**Electron affinity and ionisation energy across single layers**

In this section we look at 7 single layers, whose electron affinity and ionisation energy were calculated with PBE in Quantum ESPRESSO and are given in the table below. Before these calculations were made, the crystal structures had been relaxed with a different method, PBEsol.

```
crystal,electron affinity (eV),ionisation energy (eV)
KI,1.65,5.78
Ge2IBr3,3.98,6.06
GeBr2,4.04,6.35
GeSb2Te4,4.06,4.79
ZrHf2S6,5.18,6.35
ZrSnS4,6.22,6.52
ScFeCl6,6.50,7.33
```

In the table, ScFeCl6 has the highest ionisation energy and GeSb2Te4 the lowest, with values of 7.33 eV and 4.79 eV respectively. In most cases, a crystal with a larger electron affinity also has a higher ionisation energy, though this should be read as a tendency rather than a strict rule. The tendency does not hold for GeSb2Te4 and Ge2IBr3. With a larger electron affinity (4.06 eV against 3.98 eV), GeSb2Te4 still has a lower ionisation energy (4.79 eV against 6.06 eV).